## Computed values of formation energy, density and volume per atom for crystals that contain tellurium

For 9 crystals that contain tellurium, the formation energy, density and volume per atom were calculated with r2SCAN, using the unnamed plane-wave code, and the results are collected in the following table.

| crystal | formation energy (eV/atom) | density (g/cm³) | volume per atom (Å³) |
|---|---|---|---|
| MgZnTe2 (P-31m) | -0.5844 | 5.7 | 25.097 |
| ZnAu2GeTe2Se2 (P1) | -0.2207 | 7.1 | 27.543 |
| MgCu2GeTe4 (I-42m) | -0.3362 | 5.4 | 28.446 |
| Mg2Cd2TeSe3 (P3m1) | -1.0125 | 4.5 | 29.279 |
| Mg2TeSe (I-42d) | -1.2522 | 3.6 | 29.811 |
| Ge2Pb2Te3Se (Pmmm) | -0.2214 | 7.1 | 29.820 |
| Ga2TlCuTe4 (I-42m) | -0.1869 | 5.8 | 32.798 |
| Mg5CdTe6 (P31m) | -0.9774 | 4.1 | 34.049 |
| LiYTe2 (R3m) | -1.2554 | 3.9 | 37.348 |

At one end of the range lies Ga2TlCuTe4, whose formation energy of -0.1869 eV/atom is the highest in the table. At the other end lies LiYTe2, with -1.2554 eV/atom. On the whole, a higher formation energy is accompanied by a higher density, though some exceptions occur. If Ga2TlCuTe4 is compared with Ge2Pb2Te3Se, the tendency is seen to be reversed. The formation energy of Ga2TlCuTe4 (-0.1869 eV/atom) is higher than that of Ge2Pb2Te3Se (-0.2214 eV/atom), whereas its density (5.8 g/cm³) is lower than that of Ge2Pb2Te3Se (7.1 g/cm³). A mean formation energy of -0.2594 eV/atom is obtained for the 3 crystals that contain germanium, and one of -0.8781 eV/atom for the rest.